For 7 crystals that contain magnesium, the following table gives the band gap and volume per atom. These values come from calculations with PBE, carried out in Quantum ESPRESSO. It is worth remembering that PBE usually overestimates volumes slightly, so the resulting densities are slightly too low.

| crystal | structure | band gap (eV) | volume per atom (Å³) |
|---|---|---|---|
| MgInAg2 | Heusler | 0.00 | 19.4 |
| Mg3SnO4 | Pm-3m | 0.00 | 12.0 |
| Mg2CuGeO4 | Cm | 0.00 | 10.7 |
| Mg5ZnO6 | Cmmm | 2.68 | 9.7 |
| CaMgPI | R3m | 1.89 | 27.3 |
| Mg3CdS4 | P3m1 | 2.24 | 23.8 |
| MgGeBiP | R3m | 0.00 | 26.3 |

The two ends of the table in volume per atom are CaMgPI, with 27.3 Å³, and Mg5ZnO6, with 9.7 Å³, the former having the largest volume per atom and the latter the smallest volume per atom. In this table, the volume per atom and the band gap show no clear relation to each other. The 3 crystals that contain oxygen have a mean volume per atom of 10.8 Å³, compared with 24.2 Å³ for the remaining ones.